Crystals that contain carbon: density of states near the Fermi level and Fermi velocity

This table covers 13 crystals that contain carbon. Their density of states near the Fermi level and Fermi velocity were calculated in Elk 10.4.9 at the WC level. Structural relaxation was done separately, with PBEsol. The mean atomic mass column is taken from the formulas rather than computed.

```
crystal           DOS within 0.2 eV of the Fermi level (states/eV per atom)  mean Fermi velocity (×10⁵ m/s)  mean atomic mass (u)
Sc2C (CdI2 type)                                                        0.9                             2.1                 33.97
NbSiC2 (P3m1)                                                           0.6                             3.0                 36.25
NbVC (P3m1)                                                             0.6                             2.4                 51.95
TiNbCN (P3m1)                                                           0.4                             3.3                 41.70
HfMoPC (P3m1)                                                           0.4                             3.2                 79.36
Nb2CN (P4/mmm)                                                          0.4                             8.0                 52.96
HfMoCO (P3m1)                                                           0.4                             2.4                 75.61
TaC (rock salt)                                                         0.3                             9.6                 96.48
NbMoCN (P3m1)                                                           0.3                             3.4                 53.72
HfTaC2 (P4/mmm)                                                         0.3                             8.0                 95.87
NbWCN (P3m1)                                                            0.2                             3.9                 75.69
WC (wurtzite)                                                           0.2                             3.7                 97.93
ZrC (rock salt)                                                         0.2                             5.6                 51.62
```

Broadly, a higher Fermi velocity goes with a lower density of states near the Fermi level in this set. Despite a Fermi velocity of 8.0 ×10⁵ m/s, higher than the 3.4 ×10⁵ m/s of NbMoCN, Nb2CN has a density of states near the Fermi level of 0.4 states/eV per atom, which is higher than the 0.3 states/eV per atom of NbMoCN. A further case is TaC against NbWCN. With 9.6 ×10⁵ m/s, TaC has the higher Fermi velocity (against 3.9 ×10⁵ m/s), but its density of states near the Fermi level is higher, at 0.3 states/eV per atom compared with 0.2 states/eV per atom. Of all entries, TaC has the highest Fermi velocity, at 9.6 ×10⁵ m/s, and Sc2C the lowest, at 2.1 ×10⁵ m/s.